Debye temperature and Young's modulus of crystals of space group R-3m

The table below gives calculated values of the Debye temperature and Young's modulus for 13 crystals of space group R-3m. All calculations used PBE as implemented in SIESTA 5.4.2.

\begin{tabular}{lrr}
\hline
crystal & elastic Debye temperature (K) & Young's modulus (GPa) \\
\hline
MgAl & 444.57 & 72.20 \\
NiO & 520.68 & 191.36 \\
RbKH2 & 239.12 & 22.78 \\
LiRhO2 & 435.03 & 123.91 \\
KYF4 & 373.12 & 71.45 \\
Sc2Al2InN5 & 743.26 & 311.92 \\
Ge2SeS & 348.67 & 102.37 \\
ZnCdO2 & 426.28 & 166.27 \\
AlIn & 116.66 & 14.31 \\
GaP & 411.05 & 113.83 \\
BaSnS2 & 254.39 & 64.47 \\
NaHF2 & 344.32 & 31.21 \\
LiCoO2 & 694.21 & 221.29 \\
\hline
\end{tabular}

A higher Debye temperature is, for most entries, accompanied by a higher Young's modulus. For MgAl and ZnCdO2, the trend does not hold: the Debye temperature is 444.57 K for MgAl and 426.28 K for ZnCdO2, whereas the Young's modulus is 72.20 GPa and 166.27 GPa, respectively, so the Young's modulus of MgAl is lower. A mean Debye temperature of 519.05 K is found for the 4 crystals that contain oxygen, and one of 363.91 K for all others. The Debye temperature ranges from 116.66 K for AlIn to 743.26 K for Sc2Al2InN5.